Calculated values only: outward shift of the neighbours, maximum shift of a host atom and density of states near the Fermi level of 12 zirconium vacancies in crystals that contain nitrogen, obtained with VASP 6.6.1 at the PBEsol level.

```
crystal    crystal structure                                              defect  mean outward shift of neighbours (Å)  max. shift of a host atom (Å)  DOS within 0.4 eV of the Fermi level (states/eV per atom)
Zr2Hf3N5                R-3m                        Zr vacancy, cell of 29 atoms                                  0.05                            0.1                                                       0.26
Zr4C3N                 Pm-3m  Zr vacancy (next to 4 C and 2 N), cell of 31 atoms                                  0.11                            0.1                                                       0.20
ZrWN2                  P-6m2                        Zr vacancy, cell of 31 atoms                                 −0.08                            0.2                                                       0.41
Zr5CN4                  R-3m          Zr vacancy (site 1 of 3), cell of 29 atoms                                  0.11                            0.1                                                       0.24
ZrHfCN                   R3m                        Zr vacancy, cell of 27 atoms                                  0.10                            0.1                                                       0.17
ZrTi3C3N                 R3m                        Zr vacancy, cell of 31 atoms                                  0.06                            0.1                                                       0.22
Zr2HfCN2               P-3m1                        Zr vacancy, cell of 23 atoms                                  0.09                            0.1                                                       0.16
ZrMoN2                 P-6m2                        Zr vacancy, cell of 35 atoms                                  0.06                            0.1                                                       0.29
Zr4Hf2CN5               P3m1          Zr vacancy (site 4 of 4), cell of 35 atoms                                  0.08                            0.1                                                       0.26
ZrHf3C2N2                 Pm                        Zr vacancy, cell of 31 atoms                                  0.08                            0.1                                                       0.18
Zr2N                P4_2/mnm                        Zr vacancy, cell of 23 atoms                                  0.05                            0.1                                                       0.62
Zr2Hf3CN4                 Cm          Zr vacancy (next to 6 N), cell of 29 atoms                                  0.09                            0.1                                                       0.22
```

The density of states near the Fermi level ranges from 0.16 states/eV per atom for the Zr vacancy in Zr2HfCN2 to 0.62 states/eV per atom for the Zr vacancy in Zr2N. In general, the outward shift of the neighbours falls as the density of states near the Fermi level rises, with a few departures. The Zr vacancy in Zr5CN4 and the Zr vacancy in ZrHf3C2N2 go against this: the Zr vacancy in Zr5CN4 has the higher density of states near the Fermi level (0.24 states/eV per atom against 0.18 states/eV per atom), yet its outward shift of the neighbours is larger, 0.11 Å against 0.08 Å. The Zr vacancy in Zr4C3N is a further exception: its density of states near the Fermi level of 0.20 states/eV per atom is higher than the 0.16 states/eV per atom of the Zr vacancy in Zr2HfCN2, yet its outward shift of the neighbours, 0.11 Å, is larger than that of the Zr vacancy in Zr2HfCN2 (0.09 Å).